### Results for crystals that contain tellurium: density and band gap

Each of the 7 crystals that contain tellurium in the table has been treated with PBEsol in Quantum ESPRESSO, and the density and band gap given there are the results of these calculations.

```
crystal      structure  density (g/cm³)  band gap (eV)
AlInHgTe2S2         C2            5.509           0.71
SiTeO4            Cmmm            5.547           0.22
Cd5Hg2TeS6         R3m            5.801           0.00
Hg3Pb2Te5        I-4m2            7.044           0.44
Mn5CdTe         P4/mmm            7.767           0.00
Pb6TeSe2S3        P2/m            8.064           0.00
Pb2TeSe           Pmma            8.225           0.00
```

Within this set, Pb2TeSe shows the highest density and AlInHgTe2S2 the lowest. The table shows a general tendency for the density to decrease with increasing band gap, even if individual crystals depart from it. The tendency is not without exceptions. Thus Hg3Pb2Te5 has a larger band gap than SiTeO4 (0.44 eV against 0.22 eV), yet its density is higher: 7.044 g/cm³ compared with 5.547 g/cm³. Of the crystals listed, 3 contain lead. Their mean density is 7.778 g/cm³, against 6.156 g/cm³ for the remainder. These results do not settle whether every crystal in the list can be made, and some of them have been described only on paper.